### Computed Young's modulus, lattice parameter c, volume per atom and Debye temperature, crystals of space group Pmc2_1 that contain boron

The Young's modulus, lattice parameter c, volume per atom and Debye temperature shown here were calculated for 6 crystals of space group Pmc2_1 that contain boron with MACE 0.3.16 at the MACE-MPA-0 level.

```
crystal  Young's modulus (GPa)  c (Å)  volume per atom (Å³)  elastic Debye temperature (K)
MnFeB2                     379   5.33                  7.86                          790.2
FeMoB2                     337   5.57                  9.28                          650.7
AlBPN                      115   4.92                 11.99                          568.0
ScNbB2                     280   6.33                 12.21                          658.2
AlBAsN                      98   4.99                 13.11                          429.8
InBPN                       70   5.13                 14.45                          315.7
```

Crystals with higher Debye temperatures mostly have higher Young's moduli as well. ScNbB2 and FeMoB2 go against this. ScNbB2 has the higher Debye temperature (658.2 K against 650.7 K), yet its Young's modulus, 280 GPa, is lower than that of FeMoB2, 337 GPa. A mean Debye temperature of 437.8 K holds for the 3 crystals that contain nitrogen. The rest average 699.7 K.

Some of these crystals exist only on paper. Calculations like these cannot tell whether each of them can be made.